Net spin moment per atom and density of states near the Fermi level computed for films with (001) faces

For 8 films with (001) faces we compute the net spin moment per atom and density of states near the Fermi level with WC, using Quantum ESPRESSO 7.5, and collect the results in the table below. All structures enter these calculations after a prior relaxation with PBEsol.

| crystal | crystal structure | film | net moment per atom (μB) | DOS within 0.2 eV of the Fermi level (states/eV per atom) |
|---|---|---|---|---|
| MnP(001) | Pnma | 11.6 Å | 0.8 | 0.645 |
| Cr5Se4O6(001) | – | 7 Å, Se at the surface | 0.7 | 0.501 |
| Cr5S4O6(001) | – | 7 Å, S at the surface | 0.7 | 0.326 |
| CrO2(001) | – | 7 Å, O at the surface | 0.7 | 0.159 |
| ZrTiCo(001) | – | 10 Å, Zr at the surface | 0.5 | 1.111 |
| Ti2Co(001) | – | 10 Å, Ti at the surface | 0.0 | 1.383 |
| TiVCo(001) | – | 10 Å, V at the surface | 0.0 | 1.815 |
| TiNbCo(001) | – | 10 Å, Nb at the surface | 0.0 | 1.863 |

The density of states near the Fermi level spans a range from 0.159 states/eV per atom for CrO2(001) to 1.863 states/eV per atom for TiNbCo(001). The table shows a general tendency for the net spin moment per atom to drop as the density of states near the Fermi level grows. One exception concerns MnP(001) and Cr5S4O6(001): MnP(001) has the higher density of states near the Fermi level, 0.645 states/eV per atom compared with 0.326 states/eV per atom, but its net spin moment per atom, 0.8 μB, is larger than the 0.7 μB of Cr5S4O6(001). A mean density of states near the Fermi level of 1.543 states/eV per atom characterizes the 4 crystals that contain titanium, compared with 0.408 states/eV per atom for the others.